## A look at mean nearest-neighbour distance and density in crystals of four elements

Calculations with LDA, run in SIESTA, supplied the mean nearest-neighbour distance and density of the 12 crystals of four elements collected in the table below. The mean atomic mass shown alongside follows from the formula alone and is not a calculated result.

| crystal | mean atomic mass (u) | mean nearest-neighbour distance (Å) | density (g/cm³) |
|---|---|---|---|
| AgAu3PtIr (P4mm) | 181.01 | 2.74 | 18.982 |
| TaNb3Sb2As2 (Pmm2) | 106.63 | 2.66 | 9.419 |
| TiMoTe2Se2 (Pm) | 92.83 | 2.59 | 6.917 |
| FeCoNiW (Cmme) | 89.33 | 2.47 | 13.237 |
| Sc2HgTe2S2 (R3m) | 87.12 | 2.61 | 5.322 |
| Ti4Al2BiSb (Pmmm) | 72.02 | 2.80 | 6.844 |
| Ba2HfGeO6 (P4/mmm) | 62.18 | 2.13 | 7.968 |
| Hf2Ti3C2N3 (I4/mmm) | 56.66 | 2.10 | 9.063 |
| AlGa3As2P2 (Cm) | 55.99 | 2.38 | 4.371 |
| Mg2GaAuS4 (I-42m) | 55.44 | 2.34 | 4.311 |
| LiScBi2O7 (C2) | 52.90 | 2.01 | 6.654 |
| NaLiMg2F6 (Amm2) | 19.25 | 1.99 | 3.212 |

As a rule, crystals with a higher mean atomic mass here also have a higher density, though the pattern is not without exceptions. Sc2HgTe2S2 and Hf2Ti3C2N3 go against the tendency: Sc2HgTe2S2 has the higher mean atomic mass of the two (87.12 u against 56.66 u), while its density is lower (5.322 g/cm³ against 9.063 g/cm³). The lower density of Sc2HgTe2S2 despite its heavier atoms follows from how much space they fill. Each atom takes up 27.2 Å³ on average, whereas in Hf2Ti3C2N3 it is 10.4 Å³, and this difference decides the comparison. The highest density in the table belongs to AgAu3PtIr, at 18.982 g/cm³, while NaLiMg2F6 sits at the other end with 3.212 g/cm³.